# Values of elastic constant C33, elastic constant C11, volume per atom and band gap across crystals of space group P-3m1

We report the calculated elastic constant C33, elastic constant C11, volume per atom and band gap of 13 crystals of space group P-3m1. All values come from PBE runs in VASP.

| crystal | C33 (GPa) | C11 (GPa) | volume per atom (Å³) | band gap (eV) |
|---|---|---|---|---|
| CsTlCl2 | 29 | 20 | 39.22 | 3.54 |
| K2BaS2 | 31 | 45 | 33.35 | 2.67 |
| RbAg3O2 | 10 | 28 | 25.96 | 1.28 |
| ScAlInN3 | 428 | 379 | 11.00 | 0.99 |
| ScGaInN3 | 382 | 344 | 11.44 | 0.93 |
| Na2PtC2 | 440 | 46 | 18.80 | 0.30 |
| CeCuGeH | 117 | 196 | 15.68 | 0.17 |
| CoAuAs2 | 193 | 147 | 17.05 | 0.00 |
| NiPdBi2 | 122 | 123 | 21.60 | 0.00 |
| Ag2Sn3 | 60 | 54 | 25.26 | 0.00 |
| TiMoN2 | 747 | 526 | 9.90 | 0.00 |
| ZrMoN2 | 657 | 444 | 11.18 | 0.00 |
| HfMoN2 | 684 | 470 | 11.00 | 0.00 |

With 747 GPa, TiMoN2 shows the highest elastic constant C33. RbAg3O2 shows the lowest, with 10 GPa. In most cases, the volume per atom is smaller where the elastic constant C33 is higher.

Na2PtC2 departs from this trend: its elastic constant C33 of 440 GPa exceeds the 382 GPa of ScGaInN3, yet its volume per atom of 18.80 Å³ is larger than the 11.44 Å³ of ScGaInN3. Going down the group for the varied element, the elastic constant C33 changes direction along the way (TiMoN2 747 GPa, ZrMoN2 657 GPa, HfMoN2 684 GPa).